**Young's modulus and formation energy of crystals of space group C222**

Here are Young's modulus and formation energy of 6 crystals of space group C222. Every number comes from a PET-MAD-S 1.6 calculation in UPET.

| crystal | Young's modulus (GPa) | formation energy (eV/atom) |
|---|---|---|
| CuPdSn8 | 40.63 | 0.00 |
| Sr2Au3PdGe4 | 68.08 | -0.56 |
| Si4GeSn | 110.33 | 0.09 |
| TiTa2Si6 | 311.32 | -0.49 |
| TiNb2Si6 | 317.03 | -0.54 |
| TiV2Si6 | 335.14 | -0.47 |

The Young's modulus of TiV2Si6 is the highest in the set (335.14 GPa), and that of CuPdSn8 is the lowest (40.63 GPa). I see no consistent connection between formation energy and Young's modulus in these data. For TiV2Si6 335.14 GPa, TiNb2Si6 317.03 GPa, TiTa2Si6 311.32 GPa, where one element moves down its group, each step gives a smaller value of Young's modulus.